The following table gives calculated values of band gap and effective electron mass for 11 crystals that contain oxygen. The calculations were carried out in ABINIT at the PBE level. The calculations leave open whether each crystal can be made in practice, and some of them exist only on paper.

```
crystal    structure  band gap (eV)  electron mass (mₑ)
LiNb2HO6          R3          3.073                1.78
ScTaO4        P2_1/c          3.712                1.40
ZrO2        fluorite          3.294                0.83
NbInPb2O6       Amm2          2.664                0.80
NaLi3C2O6       C2/m          4.027                0.77
Li8SiGeO8       Amm2          4.460                0.66
CdSiO3          C2/m          2.094                0.34
AlInO3           R3c          2.309                0.28
AlInO3           R32          2.349                0.26
AlGaIn2O6      P-6m2          1.623                0.23
Cd2GeSnO6         R3          0.591                0.14
```

Within the table, LiNb2HO6 has the largest effective electron mass, at 1.78 mₑ, while Cd2GeSnO6 has the smallest, at 0.14 mₑ. On the whole, the band gap is larger where the effective electron mass is larger, even if not every pair of crystals follows this pattern. An exception to the trend appears when LiNb2HO6 is compared with Li8SiGeO8. The effective electron mass of LiNb2HO6, 1.78 mₑ, is larger than that of Li8SiGeO8, 0.66 mₑ, and still its band gap is smaller, 3.073 eV against 4.460 eV. The 3 crystals that contain aluminium have a mean effective electron mass of 0.26 mₑ, while the remaining crystals average 0.84 mₑ.